### Results for point defects in crystals that contain sulfur: maximum shift of a host atom, outward shift of the neighbours and maximum gap near the Fermi level

The table below collects the maximum shift of a host atom, outward shift of the neighbours and maximum gap near the Fermi level of 7 point defects in crystals that contain sulfur, all of which were calculated with PBEsol in VASP 6.6.1.

| crystal | crystal structure | defect | max. shift of a host atom (Å) | mean outward shift of neighbours (Å) | max. gap near the Fermi level (eV) |
|---|---|---|---|---|---|
| Zn2Cd2Se3S | Pm | S-on-Se antisite (site 3 of 3), cell of 32 atoms | 0.10 | -0.09 | 0.8 |
| MgSc2S4 | spinel | Sc-on-Mg antisite, cell of 28 atoms | 0.04 | -0.01 | 1.7 |
| Zn6Cd2SeS7 | P3m1 | Zn vacancy (site 3 of 6), cell of 47 atoms | 0.13 | -0.02 | 1.2 |
| PdPtS4 | – | Pt vacancy, sheet, cell of 35 atoms | 1.14 | -0.37 | 0.6 |
| Zn4CdS5 | R3m | Cd-on-Zn antisite (site 1 of 4), cell of 30 atoms | 0.16 | 0.15 | 1.5 |
| InAgS2 | I-42d | Ag vacancy, cell of 31 atoms | 0.16 | -0.15 | 0.5 |
| Sn3Se2S4 | – | Sn vacancy (next to 3 S and 3 Se), sheet, cell of 26 atoms | 2.27 | -0.38 | 0.7 |

Within this set, the Sn vacancy in Sn3Se2S4 has the largest maximum shift of a host atom, at 2.27 Å, whereas the Sc-on-Mg antisite in MgSc2S4 has the smallest maximum shift of a host atom, at 0.04 Å. As a rough tendency, rather than a strict rule, the maximum shift of a host atom is smaller for those crystals whose outward shift of the neighbours is larger.

An exception can be seen in the Cd-on-Zn antisite in Zn4CdS5 compared with the S-on-Se antisite in Zn2Cd2Se3S, since the Cd-on-Zn antisite in Zn4CdS5 has a larger outward shift of the neighbours (0.15 Å as opposed to -0.09 Å) but a larger maximum shift of a host atom (0.16 Å as opposed to 0.10 Å). The mean maximum shift of a host atom is 0.13 Å among the 3 crystals that contain cadmium and 0.90 Å among those that do not.